**Indium vacancies in crystals that contain selenium: maximum shift of a host atom, outward shift of the neighbours and defect formation energy**

8 indium vacancies in crystals that contain selenium, each with its maximum shift of a host atom, outward shift of the neighbours and defect formation energy. The numbers come from my PET-OMat-S+D3(BJ) calculations in UPET 0.3.1.

```
crystal     crystal structure                                               defect  max. shift of a host atom (Å)  mean outward shift of neighbours (Å)  defect formation energy (eV)
InCuGeSe4                 I-4                         In vacancy, cell of 34 atoms                           0.52                                -0.474                          2.94
LiInSe2                Pna2_1                         In vacancy, cell of 31 atoms                           0.99                                -0.532                          4.11
InSe                    P-6m2           In vacancy (site 2 of 2), cell of 31 atoms                           1.36                                -0.770                          1.27
GaIn3Se3S                P3m1           In vacancy (site 1 of 3), cell of 31 atoms                           1.34                                -0.805                          2.33
GaInSeS                  P3m1  In vacancy (next to 1 Ga and 3 S), cell of 31 atoms                           0.65                                -0.079                          3.17
In4Te2SeS                P3m1           In vacancy (site 1 of 4), cell of 31 atoms                           1.27                                 0.235                          2.53
GaIn3TeSe3               P3m1           In vacancy (site 1 of 3), cell of 31 atoms                           1.31                                -0.768                          2.22
GaInSe2                 P-6m2                         In vacancy, cell of 31 atoms                           1.34                                -0.809                          2.28
```

The maximum shift of a host atom is largest for the In vacancy in InSe, with 1.36 Å, and smallest for the In vacancy in InCuGeSe4, with 0.52 Å. Where the maximum shift of a host atom is larger, the defect formation energy is mostly lower. One exception: the In vacancy in LiInSe2 has a larger maximum shift of a host atom than the In vacancy in InCuGeSe4, 0.99 Å against 0.52 Å, but its defect formation energy is higher, 4.11 eV against 2.94 eV.

I treat the defects as neutral and take the pure elements as the source and sink of atoms.